Listed here are 11 crystals that contain indium with their minimum direct gap and formation energy. I obtained every value from PBEsol calculations run in SIESTA 5.4.2.

```
crystal          minimum direct gap (eV)  formation energy (eV/atom)
Ga4InAs2P3 (Cm)                      0.9                       −0.32
MgGaInTe4 (I-4)                      1.3                       −0.44
Al3InB2N6 (Cm)                       1.0                       −0.91
KInH2O2 (C2)                         0.2                       −1.15
Al3InN4 (P3m1)                       1.5                       −1.17
Sc4In3N7 (Cm)                        1.7                       −1.33
InGaZnO4 (Imma)                      1.6                       −1.73
Sc6InN7 (R-3m)                       1.1                       −2.00
KInF4 (I-4m2)                        3.8                       −2.54
SrLaInO4 (I4mm)                      3.5                       −2.62
ScInO3 (C2/m)                        2.8                       −2.64
```

The minimum direct gap is largest for KInF4 and smallest for KInH2O2. Where the minimum direct gap is larger, the formation energy tends to be lower. MgGaInTe4 goes against this. Its minimum direct gap is larger than that of KInH2O2 (1.3 eV against 0.2 eV), yet its formation energy is higher (−0.44 eV/atom against −1.15 eV/atom).